A table of point defects in crystals that contain silicon: distance to the site's neighbours, change in volume per atom and substitution energy

The table brings together 14 point defects in crystals that contain silicon and their distance to the site's neighbours, change in volume per atom and substitution energy, every figure the result of a calculation with PET-OMat-S, run in UPET 0.3.1.

\begin{tabular}{lrrrrr}
\hline
crystal & crystal structure & defect & mean distance to neighbours (Å) & change in volume (\%) & substitution energy (eV) \\
\hline
CdSiH6 & R-3 & Al-doped, cell of 32 atoms & 1.7541 & 0.5 & 0.3 \\
Si3GeSn2N8 & Imm2 & Ga-doped, cell of 28 atoms & 2.0054 & 2.5 & 1.6 \\
Si5Ge6Sn & P3m1 & In-doped, cell of 48 atoms & 2.5892 & -0.2 & 0.2 \\
Pt2SiGe & Pmc2\_1 & Sb-doped, cell of 32 atoms & 2.7850 & 1.8 & 0.8 \\
Pd6Si2Ge & P-62m & Li-doped, cell of 27 atoms & 2.8169 & 0.1 & -0.1 \\
SiC & P6\_3mc & Re-doped, cell of 32 atoms & 1.9916 & 1.5 & 4.4 \\
NbWSi2C4 & P3m1 & B-doped, cell of 32 atoms & 2.0970 & 0.8 & 0.7 \\
MgZnSiO4 & Imma & In-doped, cell of 56 atoms & 2.1810 & 2.5 & 3.5 \\
ZrCoNiSi2 & I-4m2 & Sc-doped, cell of 25 atoms & 2.9842 & 0.2 & 0.1 \\
Ni3Si & Cu3Au type & Cu-doped, cell of 32 atoms & 2.4917 & 0.3 & 0.4 \\
V2Si3C5 & P3m1 & Ga-doped, cell of 40 atoms & 2.0124 & 1.0 & 1.5 \\
RuSi & P2\_13 & Fe-doped, cell of 64 atoms & 2.6664 & -0.5 & 0.4 \\
Be2SiGeP4 & I-4 & Sb-doped, cell of 32 atoms & 2.4485 & 2.5 & 1.4 \\
Ti2CoNiSi8 & Cmmm & Mn-doped, cell of 24 atoms & 2.5775 & -1.4 & 1.2 \\
\hline
\end{tabular}

As a loose trend, the change in volume per atom is larger in those crystals whose substitution energy is higher. One pair that breaks the pattern is Mn-doped Ti2CoNiSi8 and Al-doped CdSiH6. Although Mn-doped Ti2CoNiSi8 has a higher substitution energy (1.2 eV, compared with 0.3 eV for Al-doped CdSiH6), its change in volume per atom is smaller (-1.4 %, compared with 0.5 %). The 3 crystals that contain carbon have a mean substitution energy of 2.2 eV, against 0.9 eV for the rest. All defects considered are neutral. Their energies are given for atoms swapped with the pure elements.